**Crystals of space group P-43m that contain arsenic and their calculated density, band gap and lattice parameter a**

In this experiment the density, band gap and lattice parameter a of 8 crystals of space group P-43m that contain arsenic were computed with TPSS, and VASP 6.6.1 was used for all runs. The table collects the results.

| crystal | density (g/cm³) | band gap (eV) | a (Å) |
|---|---|---|---|
| Cu3AsSe4 | 5.5 | 0.000 | 5.60 |
| In4SbAs3 | 5.4 | 0.000 | 6.28 |
| Ga3BAs4 | 5.2 | 0.581 | 5.49 |
| GaB3As4 | 5.2 | 0.489 | 5.05 |
| Ga3AlAs4 | 4.8 | 0.828 | 5.71 |
| AlB3As4 | 4.6 | 0.886 | 5.06 |
| GaAl3As4 | 4.0 | 1.198 | 5.71 |
| Al4SbAs3 | 3.8 | 0.828 | 5.83 |

In these data the density does not follow the lattice parameter a in any evident way.